Computed values of volume per atom, elastic constant C33 and elastic constant C12 for crystals of space group P6_3/mmc that contain nitrogen

The table below lists the volume per atom, elastic constant C33 and elastic constant C12 of 8 crystals of space group P6_3/mmc that contain nitrogen, as calculated with PET-OMAD-S in UPET.

<table>
<tr><th>crystal</th><th>volume per atom (Å³)</th><th>C33 (GPa)</th><th>C12 (GPa)</th></tr>
<tr><td>Ba3AgN</td><td>33.719</td><td>54.21</td><td>19.8</td></tr>
<tr><td>GaSn2N</td><td>18.710</td><td>72.62</td><td>49.7</td></tr>
<tr><td>AlSn2N</td><td>18.163</td><td>80.67</td><td>51.1</td></tr>
<tr><td>TlCN2</td><td>16.492</td><td>104.21</td><td>33.0</td></tr>
<tr><td>GaCN2</td><td>10.866</td><td>365.67</td><td>18.8</td></tr>
<tr><td>NbMoN2</td><td>10.192</td><td>697.93</td><td>180.7</td></tr>
<tr><td>RuMoN2</td><td>9.720</td><td>612.99</td><td>235.6</td></tr>
<tr><td>MoN2</td><td>9.295</td><td>851.78</td><td>187.9</td></tr>
</table>

On the whole, a higher elastic constant C33 is accompanied by a smaller volume per atom, though some exceptions occur. An exception to this is found in NbMoN2 and RuMoN2. The elastic constant C33 of NbMoN2 is higher (697.93 GPa against 612.99 GPa), yet its volume per atom is larger, at 10.192 Å³ compared with 9.720 Å³.